### Table of calculated band gaps for crystals that contain lead

The table below lists the band gaps of 12 crystals that contain lead, calculated with PBE in CP2K. The geometries were taken from an earlier relaxation carried out with PBEsol. The mean atomic mass listed in the table is not a result of the calculations but follows directly from the chemical formula.

| crystal | structure | mean atomic mass (u) | band gap (eV) |
|---|---|---|---|
| Zn2Pb2SeS3 | P3m1 | 90 | 0.594 |
| Ba2NbPbO6 | P4/mmm | 67 | 0.000 |
| Pb2SeS | R-3m | 131 | 0.290 |
| Si3Ge3Pb2 | Cm | 90 | 0.000 |
| BaZrHfPbO6 | Pmmm | 71 | 3.549 |
| LaTa3Pb3O12 | R3m | 79 | 3.079 |
| Zr2GePbO6 | P4/mmm | 56 | 1.823 |
| RuSnPb2O6 | I4/m | 73 | 0.000 |
| Si5Pb3 | Cm | 95 | 0.000 |
| SrLi2PbH6 | P4/mmm | 31 | 0.281 |
| CaHf2PbO6 | R3m | 70 | 3.749 |
| Hg3Pb2S5 | I-4m2 | 118 | 0.581 |

The mean atomic mass and the band gap do not appear to be related in any systematic way here. Among the crystals in the table, 6 contain oxygen. Their mean band gap is 2.033 eV, while that of the rest is 0.291 eV.

Band gaps calculated with PBE are usually smaller than measured ones.